Using GPAW at the PBE+D3(BJ) level, we obtain the volume per atom and Young's modulus for 13 crystals of two elements. The table below summarizes them. The formula of each crystal fixes its mean atomic mass, so this column is not a computed result.

```json
[
  {"crystal": "ZnO (P4_2/mnm)", "volume per atom (Å³)": 12.619, "mean atomic mass (u)": 40.69, "Young's modulus (GPa)": 88.35},
  {"crystal": "SiS2 (Pa-3)", "volume per atom (Å³)": 15.336, "mean atomic mass (u)": 30.74, "Young's modulus (GPa)": 158.09},
  {"crystal": "NaZn3 (Cu3Au type)", "volume per atom (Å³)": 16.797, "mean atomic mass (u)": 54.78, "Young's modulus (GPa)": 49.71},
  {"crystal": "Al2S3 (P-3m1)", "volume per atom (Å³)": 18.180, "mean atomic mass (u)": 30.03, "Young's modulus (GPa)": 65.91},
  {"crystal": "TaS2 (CdI2 type)", "volume per atom (Å³)": 18.458, "mean atomic mass (u)": 81.69, "Young's modulus (GPa)": 97.85},
  {"crystal": "CdS (rock salt)", "volume per atom (Å³)": 19.831, "mean atomic mass (u)": 72.23, "Young's modulus (GPa)": 99.22},
  {"crystal": "SiS2 (P4_2/nmc)", "volume per atom (Å³)": 20.475, "mean atomic mass (u)": 30.74, "Young's modulus (GPa)": 53.36},
  {"crystal": "SiS2 (I-42d)", "volume per atom (Å³)": 21.292, "mean atomic mass (u)": 30.74, "Young's modulus (GPa)": 52.62},
  {"crystal": "LaPb3 (Cu3Au type)", "volume per atom (Å³)": 29.285, "mean atomic mass (u)": 190.13, "Young's modulus (GPa)": 66.21},
  {"crystal": "InTe (C2/m)", "volume per atom (Å³)": 30.233, "mean atomic mass (u)": 121.21, "Young's modulus (GPa)": 44.03},
  {"crystal": "InTe (R3m)", "volume per atom (Å³)": 34.749, "mean atomic mass (u)": 121.21, "Young's modulus (GPa)": 35.88},
  {"crystal": "InTe (P-6m2)", "volume per atom (Å³)": 34.763, "mean atomic mass (u)": 121.21, "Young's modulus (GPa)": 35.85},
  {"crystal": "BaCl2 (CdI2 type)", "volume per atom (Å³)": 34.910, "mean atomic mass (u)": 69.41, "Young's modulus (GPa)": 15.87}
]
```

SiS2 (Pa-3) shows the highest Young's modulus in the table (158.09 GPa), while BaCl2 shows the lowest (15.87 GPa). The volume per atom and the Young's modulus largely run against each other: where the volume per atom is larger, the Young's modulus is usually lower. One exception concerns LaPb3 and NaZn3: LaPb3 has the larger volume per atom, 29.285 Å³ compared with 16.797 Å³, but its Young's modulus, 66.21 GPa, is higher than the 49.71 GPa of NaZn3.